## Computed maximum zone-centre phonon frequency without LO shift, band gap and formation energy for selected crystals of three elements

The table below listed the maximum zone-centre phonon frequency without LO shift, band gap and formation energy of 8 crystals of three elements, all calculated with LDA in GPAW.

| crystal | structure | max. phonon at Γ, no LO shift (cm⁻¹) | band gap (eV) | formation energy (eV/atom) |
|---|---|---|---|---|
| TiTaGe2 | Amm2 | 320 | 0.00 | -0.3701 |
| ZrHfC2 | P4/mmm | 571 | 0.00 | -0.9862 |
| GaIn2As3 | I-4m2 | 250 | 0.00 | -0.2312 |
| BaCa2Sb2 | P-3m1 | 190 | 1.05 | -1.0911 |
| BaZrO3 | cubic perovskite | 492 | 3.17 | -3.6838 |
| ZnSiN2 | R3m | 1016 | 0.96 | -0.7958 |
| NaBSe2 | P3m1 | 791 | 0.00 | -0.1268 |
| Al2SbAs | P-4m2 | 362 | 0.66 | -0.2821 |

Of all entries, ZnSiN2 had the highest maximum zone-centre phonon frequency without LO shift (1016 cm⁻¹) and BaCa2Sb2 the lowest maximum zone-centre phonon frequency without LO shift (190 cm⁻¹). The maximum zone-centre phonon frequency without LO shift did not follow the formation energy in any clear way here.